## Calculated surface energy, mean nearest-neighbour distance, ionisation energy and electron affinity for films with (11-20) faces

The surface energy, mean nearest-neighbour distance, ionisation energy and electron affinity of 12 films with (11-20) faces, calculated at the PBE level with VASP 6.6.1, are listed in the table.

| crystal | crystal structure | film | surface energy (J/m²) | mean nearest-neighbour distance (Å) | ionisation energy (eV) | electron affinity (eV) |
|---|---|---|---|---|---|---|
| BP(11-20) | wurtzite | 4.8 Å | 1.703 | 1.903 | 5.8 | 5.5 |
| HfSiC2(11-20) | P6_3mc | 6.6 Å | 1.315 | 1.916 | 3.7 | 2.7 |
| Li2NbBiO6(11-20) | R-3 | 5.3 Å | 0.742 | 1.954 | 6.7 | 5.6 |
| Mg2ZnCdO4(11-20) | P3m1 | 8.4 Å | 0.924 | 1.976 | 5.6 | 4.1 |
| AlGaPN(11-20) | P3m1 | 7.0 Å | 0.296 | 1.995 | 5.2 | 3.8 |
| NiSnAs2(11-20) | R3m | 6.0 Å | 0.487 | 2.361 | 4.5 | 4.5 |
| AlGa2AsP2(11-20) | P3m1 | 5.9 Å | 0.760 | 2.380 | 5.4 | 4.9 |
| Al5Sb2P3(11-20) | R3m | 6.1 Å | 0.643 | 2.424 | 5.1 | 5.0 |
| Al2Ga3As5(11-20) | R3m | 6.1 Å | 0.660 | 2.472 | 5.1 | 4.8 |
| In5As3P2(11-20) | R3m | 8.6 Å | 0.473 | 2.599 | 5.0 | 4.1 |
| SnPbSeS(11-20) | R3m | 6.4 Å | 0.355 | 2.656 | 4.4 | 3.9 |
| AuSbTe2(11-20) | R3m | 4.1 Å | 0.225 | 2.702 | 4.0 | 3.9 |

The highest surface energy is found for BP(11-20) (1.703 J/m²), the lowest for AuSbTe2(11-20) (0.225 J/m²). As a general tendency, crystals whose mean nearest-neighbour distance is larger have a lower surface energy. An exception is provided by Al2Ga3As5(11-20) and AlGaPN(11-20): Al2Ga3As5(11-20) has the larger mean nearest-neighbour distance (2.472 Å against 1.995 Å), yet its surface energy is higher (0.660 J/m² against 0.296 J/m²).